Calculated values of volume per atom, band gap, density and formation energy are reported here for 10 crystals that contain potassium. All calculations used r2SCAN as implemented in the unnamed code. Limitation: calculations like these say nothing about whether every crystal listed can be made. Several exist only on paper.

```json
[
  {"crystal": "KSc2TaO6 (P4mm)", "volume per atom (Å³)": 12.78, "band gap (eV)": 2.488, "density (g/cm³)": 5.3, "formation energy (eV/atom)": -3.127},
  {"crystal": "K4CdAs2 (R-3m)", "volume per atom (Å³)": 38.44, "band gap (eV)": 0.981, "density (g/cm³)": 2.6, "formation energy (eV/atom)": -0.555},
  {"crystal": "KCaLuH6 (P-6m2)", "volume per atom (Å³)": 11.88, "band gap (eV)": 2.332, "density (g/cm³)": 4.0, "formation energy (eV/atom)": -0.449},
  {"crystal": "KSrZr2O6 (P4/mmm)", "volume per atom (Å³)": 14.44, "band gap (eV)": 0.000, "density (g/cm³)": 4.7, "formation energy (eV/atom)": -3.103},
  {"crystal": "KSnI3 (cubic perovskite)", "volume per atom (Å³)": 48.04, "band gap (eV)": 0.448, "density (g/cm³)": 3.7, "formation energy (eV/atom)": -1.057},
  {"crystal": "KLaH2 (P-3m1)", "volume per atom (Å³)": 19.76, "band gap (eV)": 0.000, "density (g/cm³)": 3.8, "formation energy (eV/atom)": -0.255},
  {"crystal": "KMnAgCl6 (P312)", "volume per atom (Å³)": 27.97, "band gap (eV)": 0.577, "density (g/cm³)": 2.7, "formation energy (eV/atom)": -1.281},
  {"crystal": "KLaHf2O6 (Pmm2)", "volume per atom (Å³)": 13.90, "band gap (eV)": 4.122, "density (g/cm³)": 7.5, "formation energy (eV/atom)": -3.544},
  {"crystal": "K2HfPbO4 (P-3m1)", "volume per atom (Å³)": 18.66, "band gap (eV)": 0.000, "density (g/cm³)": 5.9, "formation energy (eV/atom)": -1.663},
  {"crystal": "RbKCuBr4 (I-4m2)", "volume per atom (Å³)": 37.81, "band gap (eV)": 0.742, "density (g/cm³)": 3.2, "formation energy (eV/atom)": -1.304}
]
```

- The density ranges from 2.6 g/cm³ for K4CdAs2 to 7.5 g/cm³ for KLaHf2O6.
- The data show a tendency for volume per atom to decrease as density increases: entries with a higher density mostly have a smaller volume per atom.
- The tendency does not hold for K2HfPbO4 compared with KCaLuH6. With density values of 5.9 g/cm³ and 4.0 g/cm³, their volumes per atom are 18.66 Å³ and 11.88 Å³, so the volume per atom of K2HfPbO4 is larger.
- The higher density of K2HfPbO4 compared with KCaLuH6 comes from atomic mass alone. Its atoms average 66.0 u, those of KCaLuH6 28.9 u, which more than compensates for the larger volume per atom in K2HfPbO4.
- Of the crystals listed, 4 contain oxygen. Their mean density is 5.8 g/cm³, against 3.3 g/cm³ for the others.